For 8 crystals of space group P-62m, the mean nearest-neighbour distance and density listed here come from calculations with PET-OMat-S, carried out in UPET 0.3.1. One column stands apart: the mean atomic mass is read off the formula, not obtained from the calculations.

```
crystal     mean atomic mass (u)  mean nearest-neighbour distance (Å)  density (g/cm³)
LiS                           20                               2.3627              1.9
Ti3P2S3                       38                               2.4430              3.7
VIrSi                         90                               2.4526             10.7
YAlNi                         58                               2.6820              5.3
CaAgP                         60                               2.7743              4.9
LiYSi                         41                               2.7960              3.4
Ca3Ag3AsP2                    65                               2.7965              5.2
Zr6FeTe2                      95                               2.8161              7.4
```

The largest mean nearest-neighbour distance in the table belongs to Zr6FeTe2, at 2.8161 Å, while LiS sits at the other end with 2.3627 Å. As a rule, crystals with a higher mean atomic mass here also have a larger mean nearest-neighbour distance, though the pattern is not without exceptions. The trend does not always hold. VIrSi has a higher mean atomic mass than LiYSi (90 u against 41 u), yet its mean nearest-neighbour distance is smaller: 2.4526 Å compared with 2.7960 Å.